## Indium-doped crystals that contain nitrogen and their gap between filled and empty levels and substitution energy

The table below lists the gap between filled and empty levels and substitution energy of 9 indium-doped crystals that contain nitrogen, calculated with PBE in Quantum ESPRESSO.

| crystal | crystal structure | defect | gap between filled and empty levels (eV) | substitution energy (eV) |
|---|---|---|---|---|
| HfGeSn2N4 | Cm | In-doped, cell of 32 atoms | 0.0 | 1.4 |
| GaN | wurtzite | In-doped, cell of 36 atoms | 1.5 | 1.4 |
| Al2GaN3 | Pm | In-doped, cell of 24 atoms | 2.5 | 1.7 |
| Si3Ge3N8 | P-6 | In-doped, cell of 28 atoms | 0.0 | 2.9 |
| MgZrN2 | R-3m | In-doped, cell of 28 atoms | 0.0 | 3.0 |
| AlN | zinc blende | In-doped, cell of 54 atoms | 3.2 | 3.5 |
| GaAl3N4 | Pmc2_1 | In-doped, cell of 32 atoms | 2.9 | 3.6 |
| Y3SiBrN4 | P-43m | In-doped, cell of 36 atoms | 1.6 | 3.9 |
| Si3N4 | I-43d | In-doped, cell of 28 atoms | 0.0 | 4.7 |

There is no clear tendency between substitution energy and gap between filled and empty levels among these crystals. Mean gap between filled and empty levels: 2.9 eV for the 3 crystals that contain aluminium, 0.5 eV for all others.

The defect energies are for neutral defects, with atoms exchanged with the pure elements.